The mean nearest-neighbour distance and Young's modulus of crystals that contain zinc

The table below lists the mean nearest-neighbour distance and Young's modulus of 9 crystals that contain zinc, all calculated with PET-MAD-S 1.6 in UPET.

| crystal | structure | mean nearest-neighbour distance (Å) | Young's modulus (GPa) |
|---|---|---|---|
| ZrZnCu2Se3S | P1 | 2.357 | 47.0 |
| Zn3Cd2SeS4 | I-4m2 | 2.417 | 61.8 |
| Zn8Te3Se2S3 | Pm | 2.433 | 74.5 |
| ZnHg3Se2S2 | Pm | 2.484 | 43.8 |
| ZnSnAs2 | I-42d | 2.504 | 82.4 |
| Zn5HgTe5S | P3m1 | 2.591 | 57.5 |
| ZnHg4Se5 | I-4m2 | 2.620 | 44.1 |
| ZnCdTe2 | P-4m2 | 2.705 | 48.5 |
| Sc4Zn2CuIr | R-3m | 2.811 | 117.2 |

A quick scan shows that the Young's modulus ranges from 43.8 GPa for ZnHg3Se2S2 up to 117.2 GPa for Sc4Zn2CuIr. It is worth checking whether Young's modulus and mean nearest-neighbour distance are related. For these crystals, no clear link can be seen. If we average separately, the 3 crystals that contain mercury reach a mean Young's modulus of 48.5 GPa, and the rest reach 71.9 GPa.